**Films with (11-20) faces: ionisation energy and band gap**

Here we look at 14 films with (11-20) faces. Their ionisation energy and band gap were calculated with r2SCAN, using VASP, and are collected in the table.

| crystal | crystal structure | film | ionisation energy (eV) | band gap (eV) |
|---|---|---|---|---|
| SrAgAs(11-20) | P6_3/mmc | 8.9 Å | 3.7 | 0.47 |
| Ga2AsP(11-20) | R3m | 11.8 Å | 5.3 | 1.28 |
| GaInAs2(11-20) | R3m | 8.3 Å | 5.2 | 1.35 |
| Si5Sn(11-20) | P3m1 | 8.0 Å, H-capped | 4.8 | 1.40 |
| AlGaInAs3(11-20) | P3m1 | 8.2 Å | 5.4 | 1.45 |
| Si(11-20) | R-3 | 7.0 Å, H-capped | 5.0 | 1.51 |
| Sc3AlN4(11-20) | R-3m | 6.2 Å | 3.8 | 1.52 |
| Cd2TeS(11-20) | R3m | 6.5 Å | 5.7 | 1.90 |
| ZnCd4Te5(11-20) | R3m | 9.1 Å | 5.6 | 1.90 |
| Al3GaBiAs3(11-20) | R3m | 4.1 Å | 5.5 | 1.94 |
| Ga4CdAs4S(11-20) | R3m | 4.0 Å | 5.6 | 2.08 |
| AgHF2(11-20) | R-3m | 5.5 Å | 6.0 | 2.47 |
| MgZnTe2(11-20) | R3m | 8.8 Å | 5.8 | 2.61 |
| RbSbF6(11-20) | R-3 | 11.6 Å | 10.2 | 6.15 |

- On the whole, a higher ionisation energy goes with a larger band gap in this table.
- A case that runs against it is Ga2AsP(11-20), whose ionisation energy of 5.3 eV exceeds the 3.8 eV of Sc3AlN4(11-20), while its band gap of 1.28 eV is smaller than the value for Sc3AlN4(11-20), 1.52 eV.
- The band gap ranges from 0.47 eV for SrAgAs(11-20) up to 6.15 eV for RbSbF6(11-20).